Mean nearest-neighbour distance and density computed for crystals of space group Pm

SIESTA 5.4.2 was used to calculate mean nearest-neighbour distance and density at the LDA level for 10 crystals of space group Pm, and the table reports the values obtained.

| crystal | mean nearest-neighbour distance (Å) | density (g/cm³) |
|---|---|---|
| W4SeS7 | 2.40 | 8.33 |
| NbW3SeS7 | 2.41 | 7.52 |
| WMo3S8 | 2.40 | 5.89 |
| PdPtIr2Si4 | 2.40 | 11.64 |
| HfTiSe2S2 | 2.47 | 6.06 |
| HfTi3Si4 | 2.48 | 6.11 |
| Co3PtSiGe3 | 2.32 | 9.81 |
| Zr2HfTiO8 | 1.92 | 3.84 |
| CoNi2PdB4 | 1.94 | 8.24 |
| GePbSeS | 2.72 | 6.66 |

The values of mean nearest-neighbour distance and density in the table are not related in a clear way. The largest value of density is found for PdPtIr2Si4, the smallest for Zr2HfTiO8. The two values are 11.64 g/cm³ and 3.84 g/cm³.

Whether each of these crystals can actually be made is not determined by such calculations. Some are known only on paper.